The table lists the lattice parameter b and volume per atom of 10 crystals of space group P2/m that contain ruthenium, calculated with LDA in VASP.

```
crystal     b (Å)  volume per atom (Å³)
Ni2Pt3Ru5   2.647                  13.1
HfV2RuS8    3.334                  16.5
RhRu        2.643                  13.2
CoPdRu2Si8  3.805                  14.3
FeRuS4      3.436                  13.9
CoNiRu2Si8  3.783                  13.6
FeRuSe4     3.622                  16.7
FeRuTe4     3.900                  21.1
CoRhRu2     2.609                  12.4
CoPtRu2Si8  3.813                  14.3
```

Of all the entries, FeRuTe4 has the largest lattice parameter b, at 3.900 Å. The smallest lattice parameter b, 2.609 Å, is found for CoRhRu2. Where the lattice parameter b is larger, the volume per atom is mostly larger too. Compare CoNiRu2Si8 with HfV2RuS8: the lattice parameter b is 3.783 Å against 3.334 Å, so larger for CoNiRu2Si8, while the volume per atom of CoNiRu2Si8 is smaller, 13.6 Å³ against 16.5 Å³. CoPtRu2Si8 relative to FeRuSe4 is a further case. Its lattice parameter b is larger (3.813 Å and 3.622 Å respectively), whereas its volume per atom is smaller (14.3 Å³ and 16.7 Å³ respectively).